Calculated volume per atom and formation energy for crystals that contain chlorine

Below are the volume per atom and formation energy of 7 crystals that contain chlorine. We calculated them with PBE+D3(BJ), using GPAW 26.7.0. Bear in mind that the mean atomic mass is not a computed value. The formula fixes it.

| crystal | volume per atom (Å³) | mean atomic mass (u) | formation energy (eV/atom) |
|---|---|---|---|
| LiInPCl (R3m) | 22.19 | 47.0 | −0.81 |
| InCuCl4 (P2/m) | 22.73 | 53.4 | −0.92 |
| Li2Mo6P3Cl3 (Pm) | 18.12 | 56.3 | −0.38 |
| AlAuCl4 (C2/m) | 23.03 | 61.0 | −1.00 |
| SiSnPb2Cl12 (C2) | 30.29 | 61.7 | −1.15 |
| LiAgAu2Cl8 (P-1) | 23.31 | 66.0 | −0.66 |
| Cs2Au2Br3Cl3 (Fmm2) | 32.32 | 100.6 | −1.12 |

Compare the mean atomic mass with the volume per atom. In most cases the crystal whose mean atomic mass is higher also has the larger volume per atom. Compare Li2Mo6P3Cl3 and LiInPCl. Li2Mo6P3Cl3 has the higher mean atomic mass, 56.3 u against 47.0 u. But its volume per atom, 18.12 Å³, is smaller than the 22.19 Å³ of LiInPCl. The mean volume per atom is 21.21 Å³ for the 3 crystals that contain lithium, and 27.09 Å³ for the rest. Of all the crystals here, Cs2Au2Br3Cl3 has the largest volume per atom: 32.32 Å³. At the other end sits Li2Mo6P3Cl3, with 18.12 Å³. A near match in mean atomic mass (61.0 u for AlAuCl4, 61.7 u for SiSnPb2Cl12) does not mean a near match in volume per atom. Here it is 23.03 Å³ against 30.29 Å³.

Calculations like these do not tell us whether every crystal here can be made. Some exist only on paper.